**Calculated mean nearest-neighbour distance, density and Fermi velocity for crystals of space group Pm-3m**

For 7 crystals of space group Pm-3m I computed the mean nearest-neighbour distance, density and Fermi velocity with PBE+D3(BJ) in CP2K 2026.2, and the results are collected in the table below. The mean atomic mass is included for reference and follows from the formula, not from any calculation.

```
crystal  mean nearest-neighbour distance (Å)  mean atomic mass (u)  density (g/cm³)  mean Fermi velocity (×10⁵ m/s)
Te                                    3.1680                   128              6.7                           16.04
Sn                                    3.0726                   119              6.8                           13.45
Bi                                    3.2475                   209             10.1                           17.42
Sb                                    3.0831                   122              6.9                           16.19
Si                                    2.4928                    28              3.0                           13.23
Se                                    2.7972                    79              6.0                           16.30
As                                    2.6998                    75              6.3                           16.75
```

Crystals with a larger mean nearest-neighbour distance tend to have a higher density as well, though the trend is not strict. One pair that goes against the trend is Te and Sn. The mean nearest-neighbour distance is 3.1680 Å for Te and 3.0726 Å for Sn, while the density is 6.7 g/cm³ and 6.8 g/cm³, so the density of Te is lower despite its larger mean nearest-neighbour distance. The density spans from 3.0 g/cm³ for Si up to 10.1 g/cm³ for Bi.